Below are PBE values of bulk modulus and shear modulus for 11 crystals that contain titanium, obtained with CP2K.

```
crystal,bulk modulus (GPa),shear modulus (GPa)
TiSi (rock salt),115,25
TiGe (rock salt),108,28
SrTiSi2 (Pmc2_1),57,33
TiMo (Cmmm),177,42
BaSrTiSnO6 (Pmm2),118,78
HfTiPb2O6 (P4/mmm),168,90
BaSrZrTiO6 (F-43m),158,94
NaLaTi2O6 (P4/mmm),181,96
HfTi2TaSi4Ge4 (C222),132,101
TiO2 (rutile),207,106
TiO2 (P4_2/mnm),207,108
```

A mean bulk modulus of 101 GPa holds for the 3 crystals that contain silicon, compared with 166 GPa for the others. A higher bulk modulus tends to go with a higher shear modulus. Counter to this, the shear modulus of TiMo (42 GPa) is lower than that of HfTi2TaSi4Ge4 (101 GPa), although TiMo has the higher bulk modulus (177 GPa against 132 GPa). TiSi likewise departs from the trend relative to SrTiSi2, combining a higher bulk modulus (115 GPa vs. 57 GPa) with a lower shear modulus (25 GPa vs. 33 GPa).